Listed: density, Fermi velocity and formation energy of 11 crystals that contain aluminium. All values were calculated with PBE in VASP 6.6.1.

| crystal | density (g/cm³) | mean Fermi velocity (×10⁵ m/s) | formation energy (eV/atom) |
|---|---|---|---|
| AlInPt (half-Heusler) | 9.242 | 10.7 | -0.592 |
| LiMgAl (half-Heusler) | 1.550 | 8.9 | 0.217 |
| AlNi2Sb (Pmm2) | 7.359 | 4.9 | -0.210 |
| HfAlCu2 (P4mm) | 9.090 | 4.6 | -0.198 |
| AlCoRuSn (P4mm) | 8.799 | 4.4 | -0.255 |
| AlMo3 (Cu3Au type) | 8.393 | 4.4 | 0.066 |
| LaAlGe (P-6m2) | 5.567 | 3.7 | -0.709 |
| NbAlN2 (P3m1) | 5.064 | 3.1 | -0.886 |
| LuAlAu (half-Heusler) | 9.571 | 2.5 | -0.585 |
| AlCo3 (P-3m1) | 7.299 | 2.5 | -0.057 |
| TiAl2Ag (P3m1) | 5.180 | 2.3 | -0.044 |

No clear relation between the formation energy and the density is seen in this table.